For 10 crystals that contain rubidium, the following table gives the formation energy and minimum direct gap as calculated with AM05 in SIESTA.

```
crystal     structure  formation energy (eV/atom)  minimum direct gap (eV)
Rb3K3Cu2O2      P-4m2                     -0.3446                      0.2
RbMg4As2P      P4/mmm                     -0.6279                      1.4
Rb3K3Au2O2      P-4m2                     -0.6808                      0.2
RbNaHI           P4mm                     -0.8817                      3.6
Rb2CdPbI6      P4/mmm                     -1.0895                      1.4
Rb2ScInSe4      I-42m                     -1.2729                      2.2
Rb2CdPbBr6     P4/mmm                     -1.3389                      2.0
Rb2PNO6            Pm                     -1.5705                      3.0
RbCaIBr2         Pmma                     -2.0907                      3.8
RbTlSnF6         P3m1                     -2.4687                      4.7
```

For the crystals that contain oxygen, 3 in number, the mean minimum direct gap is 1.1 eV, while the remaining crystals average 2.7 eV. The minimum direct gap and the formation energy largely run against each other: a larger minimum direct gap usually comes with a lower formation energy. Compared with Rb2CdPbBr6, RbNaHI has a larger minimum direct gap, 3.6 eV against 2.0 eV, but a formation energy that is higher, -0.8817 eV/atom against -1.3389 eV/atom.